This section collects the distance to the site's neighbours and change in volume per atom of 6 bismuth-doped crystals that contain fluorine. Every value was obtained from PET-OMat-S calculations carried out in UPET 0.3.1.

```
crystal  crystal structure                                                              defect  mean distance to neighbours (Å)  change in volume (%)
PbF2                  Pnma                                          Bi-doped, cell of 24 atoms                           2.4155                  -1.5
CdSnF6                 R-3  Bi-doped, +3% biaxial strain in the (0001) plane, cell of 32 atoms                           2.1801                   2.3
CaMgF4              P4/mmm                                          Bi-doped, cell of 24 atoms                           2.4922                   4.0
SrCaF4              P4/mmm                                          Bi-doped, cell of 24 atoms                           2.5797                   4.1
LuSc2F9               Cmmm                                          Bi-doped, cell of 24 atoms                           2.2459                   6.2
KMgF3     cubic perovskite                                          Bi-doped, cell of 35 atoms                           2.3205                   8.3
```

Within this set, the distance to the site's neighbours of a crystal gives little indication of its change in volume per atom. The two ends of the range in distance to the site's neighbours are marked by Bi-doped SrCaF4, with 2.5797 Å, and by Bi-doped CdSnF6, with 2.1801 Å.